A table of substitution energy and change in volume per atom for silver-doped crystals

For 6 silver-doped crystals we calculated the substitution energy and change in volume per atom with PBEsol, using the unnamed plane-wave code, and the results are collected in the table below.

```
crystal   crystal structure                      defect  substitution energy (eV)  change in volume (%)
FeCo              CsCl type  Ag-doped, cell of 32 atoms                       1.2                   1.4
MoN                  P6_3mc  Ag-doped, cell of 32 atoms                       4.4                   1.4
BaPtSi3                I4mm  Ag-doped, cell of 25 atoms                       2.0                   1.2
MgZn2O3                P3m1  Ag-doped, cell of 48 atoms                       3.9                   1.1
ZrN               rock salt  Ag-doped, cell of 54 atoms                       5.5                   0.4
CaCdC2O6                R-3  Ag-doped, cell of 40 atoms                       7.7                  -0.7
```

The substitution energy is highest for Ag-doped CaCdC2O6 (7.7 eV) and lowest for Ag-doped FeCo (1.2 eV). The substitution energy tends to run against the change in volume per atom, being lower for most crystals whose change in volume per atom is larger. Ag-doped MoN and Ag-doped BaPtSi3 go against this tendency: with a change in volume per atom of 1.4 %, Ag-doped MoN exceeds Ag-doped BaPtSi3 (1.2 %) in this respect, yet its substitution energy, 4.4 eV, is higher than that of Ag-doped BaPtSi3, 2.0 eV.

The defects are neutral, and their energies are for atoms exchanged with the pure elements.